## Lattice parameter b, band gap and lattice parameter a of crystals of space group Immm that contain nitrogen

Each of the 8 crystals of space group Immm that contain nitrogen in this table has its lattice parameter b, band gap and lattice parameter a given, calculated with optB88-vdW in CP2K 2026.2.

| crystal | b (Å) | band gap (eV) | a (Å) |
|---|---|---|---|
| YGa2N3 | 4.7179 | 0.68 | 3.1651 |
| HfTi4N5 | 4.3187 | 0.00 | 3.0559 |
| AlIn2N3 | 4.5963 | 0.56 | 3.1718 |
| Sc2AlN3 | 4.4544 | 0.55 | 3.0760 |
| Y2AlN3 | 4.8462 | 0.71 | 3.2666 |
| YAl2N3 | 4.6217 | 1.39 | 3.0415 |
| TaNb2N3 | 4.4122 | 0.00 | 3.1156 |
| AlGa2N3 | 4.2241 | 0.87 | 2.9834 |

The lattice parameter a ranges from 2.9834 Å for AlGa2N3 up to 3.2666 Å for Y2AlN3. Crystals with a larger lattice parameter b mostly have a larger lattice parameter a too. TaNb2N3 and YAl2N3 are one counterexample. The lattice parameter b of YAl2N3 (4.6217 Å) is larger than that of TaNb2N3 (4.4122 Å), but the lattice parameter a of YAl2N3 (3.0415 Å) is smaller than that of TaNb2N3 (3.1156 Å). Mean lattice parameter a: 3.1577 Å for the 3 crystals that contain yttrium, 3.0805 Å for all others.